The lattice parameter b and Drude plasma energy of crystals of space group Pmmm

For each of 14 crystals of space group Pmmm, the table gives the lattice parameter b and Drude plasma energy as calculated with PBEsol in the unnamed plane-wave code.

| crystal | b (Å) | Drude plasma energy (eV) |
|---|---|---|
| TiAl3 | 3.911 | 4.05 |
| AlIrWMo | 4.205 | 4.68 |
| TiTaAl2 | 4.063 | 5.12 |
| CoNiW2 | 3.684 | 5.65 |
| Ta2CoNi | 3.633 | 6.17 |
| TiCu2Mo | 3.888 | 6.20 |
| PtIrWMo | 3.854 | 6.24 |
| Cu3Pt | 3.527 | 6.35 |
| Al5Ru | 3.704 | 6.68 |
| Al5Ir | 3.799 | 7.46 |
| PtRu3 | 3.808 | 8.10 |
| Al3Ag | 4.026 | 9.37 |
| Al5Ag | 3.995 | 9.44 |
| Al5Cu | 3.912 | 9.84 |

At 9.84 eV, the Drude plasma energy of Al5Cu is the highest in the table. The Drude plasma energy of TiAl3, at 4.05 eV, is the lowest. Within this set of crystals, the Drude plasma energy cannot be read off from the lattice parameter b. Of the crystals listed, 3 contain titanium. Their mean Drude plasma energy is 5.12 eV, compared with 7.27 eV for the others. The lattice parameter b of TiAl3, 3.911 Å, is close to that of Al5Cu, 3.912 Å. Their Drude plasma energies, however, are 4.05 eV and 9.84 eV.